For 9 crystals that contain molybdenum we calculated the Fermi velocity and density of states near the Fermi level with LDA (VWN) in FLEUR MaX-R8.1, and the table collects those values. The structures weren't relaxed again. They had been relaxed with PBEsol before. Keep in mind that the mean atomic mass comes from the formula, not from the calculations.

```
crystal           mean Fermi velocity (×10⁵ m/s)  mean atomic mass (u)  DOS within 0.2 eV of the Fermi level (states/eV per atom)
TiMoC2 (P-6m2)                               5.7                  42.0                                                        0.4
Al3Mo (I4/mmm)                               3.1                  44.2                                                        0.8
MoC (rock salt)                              6.0                  54.0                                                        0.6
NbMoN2 (P4/mmm)                              5.8                  54.2                                                        0.6
MoP (NiAs type)                              5.9                  63.5                                                        0.4
TiAlMo2 (P4/mmm)                             3.9                  66.7                                                        0.7
TiCu2Mo (P4mm)                               2.2                  67.7                                                        1.1
WMoN2 (Pmm2)                                 5.6                  77.0                                                        0.5
TiMo3 (P2/m)                                 4.7                  83.9                                                        0.8
```

If you sort by Fermi velocity, the density of states near the Fermi level mostly goes down, so a higher Fermi velocity tends to come with a lower density of states near the Fermi level. If you compare MoC with TiMoC2, it goes against the trend. MoC has the higher Fermi velocity (6.0 ×10⁵ m/s against 5.7 ×10⁵ m/s), and still its density of states near the Fermi level (0.6 states/eV per atom) is higher than that of TiMoC2 (0.4 states/eV per atom).